Listed here are the band gap and volume per atom of 12 crystals that contain potassium. All values were obtained from PBEsol calculations run in Quantum ESPRESSO. These results say nothing about whether all the crystals can be produced. Some of them are purely hypothetical.

```
crystal                   band gap (eV)  volume per atom (Å³)
KCaNbSnO6 (F-43m)                 3.488                 12.86
K3VO4 (I-42m)                     3.783                 19.74
KBaF3 (cubic perovskite)          4.414                 19.80
KIn9Co2 (P6/mmm)                  0.000                 22.85
KAgWCl6 (F-43m)                   0.000                 23.73
KInSeO (Pmm2)                     0.000                 25.40
K2Na2Cl2O (I4/mmm)                1.174                 25.85
K5AuI2O2 (Pbam)                   2.067                 27.00
RbKCl2 (R-3m)                     4.989                 32.50
CsK2TeH (P4/mmm)                  2.123                 33.16
K2Pb3Bi (R-3m)                    0.000                 34.52
CsKICl (P4/mmm)                   3.946                 45.11
```

No consistent tendency linking volume per atom to band gap can be made out from these data. Of the crystals listed, 5 contain oxygen. Their mean volume per atom is 22.17 Å³, against 30.24 Å³ for the remainder. Of all entries, CsKICl has the largest volume per atom, at 45.11 Å³, while KCaNbSnO6 has the smallest volume per atom, at 12.86 Å³.